A table of volume per atom and density for crystals of two elements

For 19 crystals of two elements, the volume per atom and density were computed with PBE+D3(BJ) in VASP, and the results appear in the table. Unlike the other columns, the mean atomic mass required no calculation beyond the formula.

```
crystal            volume per atom (Å³)  density (g/cm³)  mean atomic mass (u)
PtSe2 (R3m)                       19.92             9.81                117.67
HgTe (P4/nmm)                     28.70             9.49                164.09
HgTe (P3_221)                     30.33             8.98                164.09
SnTe2 (P6_3mc)                    30.44             6.80                124.64
SnO2 (rutile)                     12.40             6.73                 50.24
CdF2 (R-3m)                       13.36             6.23                 50.14
BaSn2 (P-3m1)                     35.16             5.90                124.92
BAs (P4/mmm)                      12.57             5.66                 42.87
Nb2O5 (C2)                        11.14             5.66                 37.97
TiAs (P4/mmm)                     18.49             5.51                 61.39
LiSe6 (P6/mmm)                    24.43             4.67                 68.68
CaSe (rock salt)                  25.37             3.90                 59.52
TiB (zinc blende)                 14.74             3.31                 29.34
SO (R3m)                          14.08             2.83                 24.03
C3O (P4/mmm)                       8.20             2.63                 13.01
CaC8 (P6/mmm)                     10.50             2.39                 15.13
SiO2 (I-42d)                      14.66             2.27                 20.03
Na2F (P3m1)                       18.88             1.91                 21.66
LiCl (wurtzite)                   19.65             1.79                 21.20
```

The volume per atom ranged from 8.20 Å³ for C3O to 35.16 Å³ for BaSn2. Crystals with a larger volume per atom mostly had a higher mean atomic mass as well. Not every pair followed this tendency. LiCl had the larger volume per atom (19.65 Å³ against 12.40 Å³ for SnO2), yet its mean atomic mass was lower: 21.20 u against 50.24 u. The mean volume per atom was 29.82 Å³ for the 3 crystals that contain tellurium and 17.10 Å³ for the remainder.